Band gaps in crystals that contain rubidium, calculated values

Values of band gaps for 8 crystals that contain rubidium. They were calculated in GPAW with r2SCAN+D3(BJ). The crystal structures come from an earlier relaxation with r2SCAN. The column for mean atomic mass is not computed. It is taken from the chemical formula.

```json
[
  {"crystal": "CsRbCu2S4 (Amm2)", "mean atomic mass (u)": 59, "band gap (eV)": 1.0},
  {"crystal": "RbInBr4 (P2_1/c)", "mean atomic mass (u)": 87, "band gap (eV)": 2.4},
  {"crystal": "Rb2LiInCl6 (R-3m)", "mean atomic mass (u)": 51, "band gap (eV)": 4.0},
  {"crystal": "Rb2AgSbCl6 (Fm-3m)", "mean atomic mass (u)": 61, "band gap (eV)": 1.6},
  {"crystal": "RbN3 (R-3m)", "mean atomic mass (u)": 32, "band gap (eV)": 4.5},
  {"crystal": "Rb2KBi (F-43m)", "mean atomic mass (u)": 105, "band gap (eV)": 0.7},
  {"crystal": "RbK2Bi (Heusler)", "mean atomic mass (u)": 93, "band gap (eV)": 0.8},
  {"crystal": "RbClO3 (R3m)", "mean atomic mass (u)": 34, "band gap (eV)": 5.7}
]
```

RbClO3 has the largest band gap in the table, 5.7 eV. Rb2KBi has the smallest band gap, 0.7 eV. The band gap mostly runs against the mean atomic mass. A higher mean atomic mass tends to mean a smaller band gap.

RbInBr4 goes against this: its mean atomic mass is higher than that of CsRbCu2S4 (87 u against 59 u), yet its band gap is larger (2.4 eV against 1.0 eV). Split the table by whether the crystals contain chlorine. The 3 that do have a mean band gap of 3.8 eV. The others average 1.9 eV.